### Computed maximum atomic spin moment, degree of spin polarisation near the Fermi level and Fermi velocity for a set of crystals that contain nickel

The following table summarises calculated maximum atomic spin moment, degree of spin polarisation near the Fermi level and Fermi velocity for 10 crystals that contain nickel, obtained with PBEsol in Quantum ESPRESSO 7.5.

| crystal | structure | max. spin moment of an atom (μB) | degree of spin polarisation (%) | mean Fermi velocity (×10⁵ m/s) |
|---|---|---|---|---|
| MnInNiPd | F-43m | 3.693 | 28.33 | 5.72 |
| AlFeCoNi | P4mm | 2.820 | 57.35 | 2.50 |
| Mn2NiSi | F-43m | 2.546 | 27.33 | 1.48 |
| FeCoNi2 | R-3m | 2.459 | 65.02 | 3.16 |
| Fe2NiRu | P4/mmm | 2.322 | 12.69 | 2.28 |
| Co2NiPd | Pmmm | 1.849 | 75.94 | 2.72 |
| Co2NiPt | Pmmm | 1.841 | 70.96 | 2.94 |
| CoNiCu2 | P4mm | 1.693 | 56.01 | 3.45 |
| NiRh2 | P-3m1 | 0.465 | 13.96 | 3.49 |
| Ni2AgAu | P2/m | 0.446 | 63.43 | 2.76 |

Comparing the maximum atomic spin moment with the Fermi velocity across the table reveals no clear trend. The Fermi velocity ranges from 1.48 ×10⁵ m/s for Mn2NiSi to 5.72 ×10⁵ m/s for MnInNiPd.